The table below lists the formation energy and density of states near the Fermi level of 12 crystals that contain palladium. I calculate all values with PBE in Quantum ESPRESSO 7.5.

| crystal | structure | formation energy (eV/atom) | DOS within 0.2 eV of the Fermi level (states/eV per atom) |
|---|---|---|---|
| NiPd | WC type | 0.091 | 2.026 |
| Pd2Pt | I4/mmm | -0.010 | 2.107 |
| Mn2PdPt | P4mm | -0.066 | 1.180 |
| Pd2Si3 | P-3m1 | -0.143 | 0.478 |
| PdSe | rock salt | -0.200 | 0.592 |
| CuPdSn2 | Pnnm | -0.272 | 0.375 |
| ZnAl4Pd | I422 | -0.278 | 0.365 |
| PdTeSe | C2/m | -0.281 | 0.460 |
| NiPdRuSi6 | P3m1 | -0.285 | 0.265 |
| PdGe | NiAs type | -0.357 | 0.406 |
| CoPdSi2 | Pmc2_1 | -0.530 | 0.294 |
| Al2Pd3 | I4/mmm | -0.821 | 0.332 |

Crystals with a higher density of states near the Fermi level mostly have a higher formation energy as well, though not without exception. Against this tendency, PdTeSe has a higher density of states near the Fermi level than CuPdSn2 (0.460 states/eV per atom against 0.375 states/eV per atom) and yet a lower formation energy (-0.281 eV/atom against -0.272 eV/atom).